Table of bulk modulus, Young's modulus and transverse speed of sound for crystals of space group P3m1

For 10 crystals of space group P3m1, the bulk modulus, Young's modulus and transverse speed of sound were calculated with MACE-MPA-0. The program used was MACE. The table below shows the results.

```
crystal	bulk modulus (GPa)	Young's modulus (GPa)	transverse speed of sound (km/s)
GaInBi2	34.0	31.2	1.3
Hg3Te2Se	37.7	37.6	1.4
CdCu7O8	120.1	41.9	1.6
NaCu4SO3	67.1	47.6	1.8
Al2CuAg	90.5	76.0	2.2
Ge11C	68.1	92.7	2.6
GaB2P3	109.5	121.6	3.6
V3Co2NiSi3	139.7	139.4	3.1
Ba2SrTi3O9	112.0	139.7	3.1
TiVMo2N4	369.2	453.7	4.9
```

The highest Young's modulus in the table belongs to TiVMo2N4 (453.7 GPa), and the lowest to GaInBi2 (31.2 GPa). In general, the transverse speed of sound is higher where the Young's modulus is higher, although there are exceptions. Ba2SrTi3O9 and GaB2P3 do not follow this tendency. Ba2SrTi3O9 has the higher Young's modulus (139.7 GPa against 121.6 GPa), but its transverse speed of sound is lower (3.1 km/s against 3.6 km/s).